# Crystals that contain oxygen and their net spin moment per atom outside the frozen 4f shells and band gap on the k-point mesh

We ran r2SCAN calculations in VASP for 7 crystals that contain oxygen. The table shows the resulting net spin moment per atom outside the frozen 4f shells and band gap on the k-point mesh. The structures used here come from an earlier relaxation with PBE+U, which is another method. A gap below 0.1 eV counts as zero.

\begin{tabular}{lrr}
\hline
crystal & net moment per atom, without frozen 4f (μB) & gap on the k-point mesh (eV) \\
\hline
La3NdCr4O12 (Pm) & 0.000 & 2.33 \\
Pr2MnNiO6 (P2\_1/c) & 0.500 & 1.70 \\
BaTbMn2O6 (Cmmm) & 0.700 & 0.00 \\
BaTm2MnO5 (I4/mcm) & 0.000 & 2.64 \\
CaHoMn2O6 (Pmn2\_1) & 0.700 & 0.00 \\
DyVO3 (Pnma) & 0.000 & 0.73 \\
SrSmNiO4 (Cmcm) & 0.143 & 0.00 \\
\hline
\end{tabular}

As a rule, a larger band gap on the k-point mesh comes with a smaller net spin moment per atom outside the frozen 4f shells. There may be exceptions. Not all crystals follow it. Pr2MnNiO6 has a larger band gap on the k-point mesh than DyVO3, 1.70 eV versus 0.73 eV. Its net spin moment per atom outside the frozen 4f shells, however, is larger: 0.500 μB versus 0.000 μB.